The table below gives the electron affinity, ionisation energy and minimum direct gap for 7 films that contain tin. All numbers come from MS2 calculations run in VASP 6.6.1. Before these calculations, all structures were relaxed with PBEsol.

| crystal | crystal structure | film | electron affinity (eV) | ionisation energy (eV) | minimum direct gap (eV) |
|---|---|---|---|---|---|
| SnSiO4(010) | Cmmm | 12.9 Å | 5.7 | 7.4 | 1.88 |
| SnF2(101) | P4_12_12 | 8.6 Å | 2.5 | 6.0 | 3.70 |
| MgZn2SnO4(010) | – | 11 Å, Sn at the surface | 3.5 | 5.6 | 2.38 |
| ZnSnP2(110) | I-42d | 7.9 Å | 4.5 | 5.3 | 1.31 |
| Sn2SeS(11-20) | R-3m | 4.1 Å | 3.6 | 5.0 | 1.58 |
| Si3Ge2Sn(010) | Imm2 | 8.1 Å, H-capped | 3.5 | 4.7 | 1.23 |
| SnPb5Se6(010) | C2/m | 12.9 Å | 3.7 | 4.3 | 0.66 |

In most cases, a larger minimum direct gap goes with a higher ionisation energy. Comparing SnF2(101) and SnSiO4(010) shows an exception. The minimum direct gap is larger for SnF2(101) (3.70 eV) than for SnSiO4(010) (1.88 eV). The ionisation energy, however, is lower for SnF2(101) (6.0 eV) than for SnSiO4(010) (7.4 eV). The largest minimum direct gap in the table belongs to SnF2(101) (3.70 eV). The smallest minimum direct gap belongs to SnPb5Se6(010) (0.66 eV).